We calculated the mean nearest-neighbour distance, density and formation energy of 8 crystals of space group Imm2 with PET-MAD-S 1.6+D3(BJ). The calculations were run in UPET. The results are in the table.

| crystal | mean nearest-neighbour distance (Å) | density (g/cm³) | formation energy (eV/atom) |
|---|---|---|---|
| Al3SbAsP | 2.46 | 3.59 | -0.461 |
| InB3N4 | 1.52 | 3.63 | -0.205 |
| Ga5As3P2 | 2.38 | 4.93 | -0.467 |
| Ga3SbAsP | 2.45 | 5.16 | -0.347 |
| In3SbAsP | 2.63 | 5.45 | -0.280 |
| In3Sb2As | 2.70 | 5.71 | -0.246 |
| Cd2HgTe2Se | 2.74 | 6.44 | -0.459 |
| Mo2TeSe3 | 2.56 | 7.03 | -0.628 |

Crystals with a higher density mostly have a larger mean nearest-neighbour distance as well. This is a trend, not a strict rule. Compare Ga5As3P2 with Al3SbAsP. The density is higher for Ga5As3P2 (4.93 g/cm³) than for Al3SbAsP (3.59 g/cm³). But the mean nearest-neighbour distance of Ga5As3P2 (2.38 Å) is smaller than that of Al3SbAsP (2.46 Å). In the series Al3SbAsP 3.59 g/cm³, Ga3SbAsP 5.16 g/cm³, In3SbAsP 5.45 g/cm³, one element moves down its group. The density goes up every time. The density is highest for Mo2TeSe3, at 7.03 g/cm³. It is lowest for Al3SbAsP, at 3.59 g/cm³.